# Results for crystals that contain bismuth: mean nearest-neighbour distance and density

Collected below are the mean nearest-neighbour distance and density of 14 crystals that contain bismuth, obtained from PBEsol calculations carried out with the unnamed plane-wave code. Strictly speaking, the mean atomic mass is not an outcome of the calculations but a consequence of the composition given by the formula.

```
crystal,structure,mean nearest-neighbour distance (Å),density (g/cm³),mean atomic mass (u)
VNiBiO6,Cc,1.81,5.6,46.1
BaNaBi,P-62m,3.39,5.7,123.1
GaIn4Bi2P3,Imm2,2.62,6.0,104.0
In2BiSb,P-4m2,2.85,6.4,140.1
AlGaBi2,R3m,2.74,6.7,128.7
TaNbBi2O10,Pm,1.96,6.7,60.8
AlBiSbAs,R3m,2.86,7.3,108.2
NaBi2,cubic Laves,3.48,7.3,147.0
GaBiO3,Pcca,1.92,7.9,65.3
BaMn2Bi2,I4/mmm,2.93,8.1,133.0
Bi7Br3,C2/m,2.99,8.6,170.3
Lu2BiP,P4/nmm,2.69,9.0,147.5
SnBi,I-4m2,3.15,9.1,163.8
Bi7Sb,R3m,3.04,9.6,198.1
```

The table shows a general tendency for the density to rise with the mean atomic mass, even if individual crystals depart from it. Counter to this trend, the mean atomic mass of In2BiSb (140.1 u) is higher than that of GaBiO3 (65.3 u), and yet the density of In2BiSb (6.4 g/cm³) is lower than that of GaBiO3 (7.9 g/cm³). Although the atoms of In2BiSb are heavier on average than those of GaBiO3, In2BiSb has the lower density. Each atom takes up more room, 36.24 Å³ against 13.82 Å³. Density being mean atomic mass divided by volume per atom, this difference in volume decides the matter. A further exception is provided by BaNaBi and TaNbBi2O10. Although BaNaBi has the higher mean atomic mass (123.1 u against 60.8 u), its density is lower than that of TaNbBi2O10 (5.7 g/cm³ against 6.7 g/cm³). In BaNaBi each atom occupies more space than in TaNbBi2O10, at 35.84 Å³ compared with 15.05 Å³. That alone explains why BaNaBi is the less dense crystal, even with its heavier atoms, since density is mean atomic mass divided by volume per atom.